We calculated transverse speed of sound, mean nearest-neighbour distance and shear modulus for 11 crystals of three elements. The method was PET-OMat-S, and the program was UPET.

```
crystal            transverse speed of sound (km/s)  mean nearest-neighbour distance (Å)  shear modulus (GPa)
ZrMoN2 (P-3m1)                                4.300                                 2.23                147.0
Zr2Ti3N5 (C2/m)                               4.667                                 2.14                133.5
Zr2Hf3N5 (I4/mmm)                             3.460                                 2.25                132.3
VSiGe (F222)                                  4.307                                 2.52                112.8
IrRu3Si4 (Pm)                                 3.440                                 2.44                108.7
NiRuSi2 (Pmn2_1)                              3.734                                 2.36                 96.6
Al6Pt6W (Cm)                                  2.190                                 2.54                 56.9
Gd2SiGe (Amm2)                                2.281                                 2.81                 38.7
LiIn2Pd (Heusler)                             1.783                                 2.87                 24.9
ZnCuS4 (P2_1/c)                               2.435                                 2.20                 24.6
CrCuTe2 (P-3m1)                               1.477                                 2.78                 15.6
```

The highest shear modulus belongs to ZrMoN2. The lowest belongs to CrCuTe2. As a tendency, a higher shear modulus goes with a higher transverse speed of sound. One exception involves Al6Pt6W and ZnCuS4. Of the two, Al6Pt6W has the higher shear modulus, 56.9 GPa to 24.6 GPa. Its transverse speed of sound, at 2.190 km/s, is lower than the 2.435 km/s of ZnCuS4. Averaged over the 3 crystals that contain zirconium, the shear modulus is 137.6 GPa. The remaining crystals give 59.9 GPa.